Volume per atom and formation energy of 15 crystals of space group P4/mmm that contain sulfur, from PET-OMat-S calculations in UPET 0.3.1. The mean atomic mass is not a calculated result. It follows from the formula.

| crystal | volume per atom (Å³) | formation energy (eV/atom) | mean atomic mass (u) |
|---|---|---|---|
| Mg2SeS | 19.4 | −1.31 | 39.9 |
| BaTi2PbS6 | 22.2 | −1.19 | 63.3 |
| SrTi2PbS6 | 21.8 | −1.14 | 58.3 |
| ScCr2CuS4 | 16.4 | −0.61 | 42.6 |
| ZnCoPb2S4 | 25.6 | −0.24 | 83.4 |
| Hg4TeSe2S | 25.3 | 0.00 | 140.0 |
| GeSnTeS | 26.9 | −0.10 | 87.8 |
| CsCu4S3 | 19.1 | −0.42 | 60.4 |
| Hg3SnTe2S2 | 26.6 | −0.05 | 130.0 |
| RbLaSn2S6 | 25.7 | −0.84 | 65.4 |
| CdPbS2 | 24.1 | −0.46 | 95.9 |
| MgZnSeS | 18.8 | −0.88 | 50.2 |
| MgCdS2 | 19.5 | −0.95 | 50.2 |
| Pb2TeS | 31.5 | −0.41 | 143.5 |
| Cu4As2S | 17.1 | 0.23 | 62.3 |

Volume per atom ranges from 16.4 Å³ for ScCr2CuS4 to 31.5 Å³ for Pb2TeS. Volume per atom and mean atomic mass tend to rise together in this table. Against the trend, MgCdS2 has a larger volume per atom than Cu4As2S, 19.5 Å³ against 17.1 Å³, while its mean atomic mass of 50.2 u is lower than the 62.3 u of Cu4As2S. Crystals that contain tellurium (4 of them) average 27.6 Å³ in volume per atom, against 20.9 Å³ for the others.

Some of these crystals exist only on paper, and calculations of this kind cannot tell whether they can be made.